Listed here are bulk modulus and elastic constant C13 for 19 crystals of space group I4/mmm. The values were obtained from calculations with PBE in VASP 6.6.1. The mean atomic mass is not a calculated result. It follows directly from the chemical formula.

```
crystal     bulk modulus (GPa)  C13 (GPa)  mean atomic mass (u)
FeCo4                   200.88     164.65                  58.3
FeNi2                   189.90     149.27                  57.7
Al2CoNi                 162.17     148.38                  42.9
Ni2RuSi6                153.49     143.37                  43.0
Fe2Ni                   161.42     131.48                  56.8
HfTi2CN2                256.73     117.55                  52.4
Zr2HfN3                 255.43     109.39                  67.2
Mg5Zn2O7                156.37     106.48                  26.0
YSc2N3                  177.41      92.22                  36.8
Zr2Zn                    97.84      90.08                  82.6
LiAl3                    62.44      40.80                  22.0
PtBi2                    51.10      36.85                 204.3
Sr4As2O                  46.70      23.48                  73.8
Sr4Bi2O                  38.02      20.66                 112.1
Cs2CdF4                  31.52      19.98                  64.9
Cs2CdCl2F2               20.50      16.64                  69.6
K5Sr2P3                  19.81       9.88                  46.4
Cs5Ca2As3                17.42       8.17                  96.9
Pb5Te4S                  39.33       7.38                 157.8
```

- Crystals with a higher elastic constant C13 mostly have a higher bulk modulus as well.
- One exception is given by Al2CoNi and Zr2HfN3, with values of elastic constant C13 of 148.38 GPa and 109.39 GPa and values of bulk modulus of 162.17 GPa and 255.43 GPa. Here the crystal with the higher elastic constant C13, Al2CoNi, has the lower bulk modulus.
- A further exception is given by Ni2RuSi6 and YSc2N3: the elastic constant C13 of Ni2RuSi6 is higher (143.37 GPa against 92.22 GPa), yet its bulk modulus is lower (153.49 GPa against 177.41 GPa).
- The 3 crystals that contain iron have a mean elastic constant C13 of 148.47 GPa, against 61.96 GPa for the remaining crystals.